**Volume per atom and density of crystals of three elements**

The table lists volume per atom and density for 9 crystals of three elements, calculated with PBEsol in VASP. Unlike the other columns, the mean atomic mass is taken from the formula.

```
crystal          mean atomic mass (u)  volume per atom (Å³)  density (g/cm³)
GaInS2 (I4/mcm)                    62                22.195            4.651
HfRuP (P-62m)                     104                14.611           11.764
Lu2BiP (R-3m)                     147                24.102           10.160
La2CuO4 (Cmce)                     58                13.347            7.204
CaPbH4 (Pmn2_1)                    42                12.360            5.627
VGaO2 (R-3m)                       38                10.764            5.888
ZrRu5N6 (P-3m1)                    57                 9.776            9.634
NbAsO4 (P-4m2)                     39                10.814            5.933
LaIrGe (I4_1md)                   135                22.114           10.106
```

In most cases a crystal with a higher mean atomic mass also has a larger volume per atom. The trend does not hold for ZrRu5N6 and NbAsO4. ZrRu5N6 has the higher mean atomic mass, 57 u against 39 u, but its volume per atom is smaller, 9.776 Å³ against 10.814 Å³. Averaged over the 3 crystals that contain oxygen, the volume per atom is 11.642 Å³. Over the others it is 17.526 Å³. The largest volume per atom belongs to Lu2BiP, at 24.102 Å³. The smallest volume per atom belongs to ZrRu5N6, at 9.776 Å³.